Using LAMMPS 22 Jul 2025 at the rigid-ion Morse level, we have calculated the shear modulus, density and mean nearest-neighbour distance of 15 crystals that contain silicon. The results are collected in the table below.

| crystal | structure | shear modulus (GPa) | density (g/cm³) | mean nearest-neighbour distance (Å) |
|---|---|---|---|---|
| TiSiGe2O8 | Pmmn | 149 | 5.14 | 1.86 |
| SiGe2SnO8 | C2/c | 144 | 5.98 | 1.86 |
| Si6GeSnO16 | Fmmm | 138 | 4.79 | 1.82 |
| TiSi2Ge4SnO16 | Pmm2 | 136 | 5.56 | 1.86 |
| Zr2SiSnO8 | P-1 | 119 | 5.55 | 1.93 |
| Zn4SiGe3O12 | R3 | 115 | 6.26 | 1.86 |
| TiNi4SiO8 | F-43m | 88 | 5.17 | 1.81 |
| ZrSiGeSnO8 | I-4m2 | 72 | 5.35 | 1.73 |
| SrZnSi2O6 | C2/c | 57 | 4.33 | 1.73 |
| MgZnSiO4 | C2/m | 50 | 4.08 | 1.74 |
| Zn4SiGeO8 | I-4 | 41 | 4.97 | 1.75 |
| Li4MgZnSiGeO8 | Pm | 39 | 3.38 | 1.78 |
| MgZnSiO4 | I2_12_12_1 | 38 | 3.76 | 1.71 |
| TiSiO4 | C222_1 | 25 | 2.04 | 1.66 |
| SnSiO4 | P6_3mc | 24 | 2.59 | 1.66 |

A larger mean nearest-neighbour distance is, for the most part, accompanied by a higher shear modulus. One exception is Li4MgZnSiGeO8 relative to ZrSiGeSnO8. The mean nearest-neighbour distance is 1.78 Å for Li4MgZnSiGeO8 and 1.73 Å for ZrSiGeSnO8, but the shear modulus of Li4MgZnSiGeO8, 39 GPa, is lower than the 72 GPa of ZrSiGeSnO8.